### Formation energy, volume per atom and net spin moment per atom for crystals of four elements

Calculations with PBE in VASP provided the formation energy, volume per atom and net spin moment per atom for the 14 crystals of four elements in the following table.

| crystal | structure | formation energy (eV/atom) | volume per atom (Å³) | net moment per atom (μB) |
|---|---|---|---|---|
| Li2CrFeO4 | I-4m2 | −1.774 | 8.9 | 0.9 |
| CdCuGe2O6 | R3 | −1.249 | 11.0 | 0.1 |
| HfTiMo2O8 | Pmmm | −2.480 | 11.7 | 0.3 |
| Mn2ZnCdO4 | P4/mmm | −1.146 | 11.7 | 1.2 |
| Nb2V2GaC3 | P6_3/mmc | −0.452 | 11.8 | 0.0 |
| V2MnGa2Ni3 | Pn-3m | −0.261 | 12.1 | 0.0 |
| ScMnBi2O6 | R3 | −1.862 | 13.4 | 0.4 |
| Hf5CrRu10B4 | P4/m | −0.610 | 13.6 | 0.0 |
| NdMn6Si3Ge3 | P3m1 | −0.321 | 14.1 | 1.1 |
| YAl4Ga4Ni4 | I4/mmm | −0.506 | 14.5 | 0.0 |
| LaGaFe3Ni2 | P6_3/mmc | −0.159 | 14.8 | 1.0 |
| Ca3Mn7BC | P-3m1 | 0.177 | 15.4 | 1.2 |
| Nb2VRe3Ge3 | Ima2 | −0.152 | 15.6 | 0.0 |
| LaMnFeGe2 | I-4m2 | −0.474 | 18.0 | 0.5 |

The formation energy and the net spin moment per atom show no clear relation in this table. The 3 crystals that contain vanadium have a mean net spin moment per atom of 0.0 μB, while the others average 0.6 μB.